# A table of Young's modulus, bulk modulus and mean nearest-neighbour distance for crystals with the Heusler structure

Here we look at 18 crystals with the Heusler structure. For each one, the Young's modulus, bulk modulus and mean nearest-neighbour distance were calculated with PBEsol, using VASP.

| crystal | Young's modulus (GPa) | bulk modulus (GPa) | mean nearest-neighbour distance (Å) |
|---|---|---|---|
| NbAlRu2 | 324.24 | 251.14 | 2.65 |
| NbWMo2 | 315.67 | 269.59 | 2.74 |
| Mn2FeCo | 277.29 | 236.37 | 2.42 |
| Ga2CoRu | 253.56 | 213.86 | 2.53 |
| AlFe2Sn | 248.86 | 187.82 | 2.56 |
| LuTiRu2 | 201.36 | 182.67 | 2.74 |
| FeRu2Pb | 199.28 | 208.36 | 2.70 |
| MnCo2Sb | 198.85 | 180.12 | 2.57 |
| AgRu2W | 181.46 | 278.38 | 2.67 |
| ScAlPd2 | 115.85 | 145.91 | 2.73 |
| Sc2ZnCd | 102.64 | 79.89 | 2.95 |
| TaNi2Pb | 99.96 | 183.43 | 2.68 |
| LiSc2Rh | 89.03 | 92.81 | 2.81 |
| ScAlAg2 | 88.15 | 107.31 | 2.82 |
| TiAlAu2 | 84.81 | 157.47 | 2.76 |
| TaGaCu2 | 79.35 | 175.80 | 2.61 |
| Li2AgAu | 43.68 | 60.79 | 2.66 |
| LaAlHg2 | 20.73 | 69.82 | 3.13 |

- The Young's modulus ranges from 20.73 GPa for LaAlHg2 up to 324.24 GPa for NbAlRu2.
- Broadly speaking, where the Young's modulus is higher, the bulk modulus is higher as well.
- Not every pair follows this. The bulk modulus of Sc2ZnCd (79.89 GPa) is lower than that of TaGaCu2 (175.80 GPa), even though Sc2ZnCd has a higher Young's modulus, 102.64 GPa against 79.35 GPa.
- Averaged over the 3 crystals that contain cobalt, the Young's modulus is 243.23 GPa, compared with 146.34 GPa for the remaining crystals.